## Maximum atomic spin moments computed for a set of crystals that contain vanadium

Using AM05 in VASP 6.6.1, we computed the maximum atomic spin moments of 12 crystals that contain vanadium. The table summarizes these results. We used structures relaxed previously with PBEsol. The calculations do not produce the mean atomic mass. We obtain it from the formula of each crystal.

| crystal | structure | mean atomic mass (u) | max. spin moment of an atom (μB) |
|---|---|---|---|
| NbVO4 | Cm | 34.64 | 1.62 |
| HfTi2VO8 | P-1 | 37.76 | 0.89 |
| VSiO4 | I4_1md | 23.84 | 1.00 |
| HfV | WC type | 114.72 | 0.95 |
| LuVCd | I4mm | 112.77 | 2.38 |
| Nb2VWO8 | Cmm2 | 45.72 | 1.55 |
| Hf2TiVO8 | P-1 | 48.65 | 0.92 |
| VZn3 | Fmmm | 61.77 | 1.94 |
| NbVO4 | Cmmm | 34.64 | 1.52 |
| VBO3 | R-3c | 21.95 | 1.91 |
| V2AlGaO6 | R3 | 29.46 | 1.81 |
| VAlO3 | R-3 | 25.18 | 1.81 |

No systematic dependence of the maximum atomic spin moment on the mean atomic mass appears in these data. The mean maximum atomic spin moment is 0.92 μB over the 3 crystals that contain hafnium. It is 1.73 μB over the remaining crystals.